## Data on point defects in crystals that contain nickel: maximum shift of a host atom and defect formation energy

For 10 point defects in crystals that contain nickel, the maximum shift of a host atom and defect formation energy given here were obtained from MACE-MPA-0 calculations carried out with MACE.

```
crystal     crystal structure                                                             defect  max. shift of a host atom (Å)  defect formation energy (eV)
Ni                        fcc                                       Ni vacancy, cell of 26 atoms                          0.020                          1.58
MnNi3              Cu3Au type                                Ni-on-Mn antisite, cell of 32 atoms                          0.025                          0.23
CoNiCu                   P3m1                                       Co vacancy, cell of 26 atoms                          0.055                          1.36
Fe3CoNi8                 Cmmm                         Ni vacancy (site 2 of 3), cell of 23 atoms                          0.078                          1.72
Ni3W2Si              P6_3/mmc                                Si-on-Ni antisite, cell of 36 atoms                          0.101                         -0.66
LaNiBN                 P4/nmm                                 B-on-Ni antisite, cell of 32 atoms                          0.103                          1.43
Zn2Ni2SbAs               P4mm                                Sb-on-As antisite, cell of 24 atoms                          0.138                         -0.11
CoNiPt2Si4                 Pm  Co-on-Pt antisite (next to 2 Co, 2 Pt and 6 Si), cell of 32 atoms                          0.147                          0.38
CoNiSiGe               Pmn2_1                                Si-on-Ni antisite, cell of 32 atoms                          0.207                          1.49
CoNiB2                   Amm2                                   C interstitial, cell of 25 atoms                          0.291                          3.42
```

The maximum shift of a host atom is largest for the C interstitial in CoNiB2, at 0.291 Å, and smallest for the Ni vacancy in Ni, at 0.020 Å. Across these entries, the maximum shift of a host atom does not follow the defect formation energy in any recognizable way. Among the 5 crystals that contain cobalt, the maximum shift of a host atom averages 0.156 Å, whereas the others give a mean of 0.077 Å. Only neutral defects are treated, and the energies assume that atoms are exchanged with the pure elements.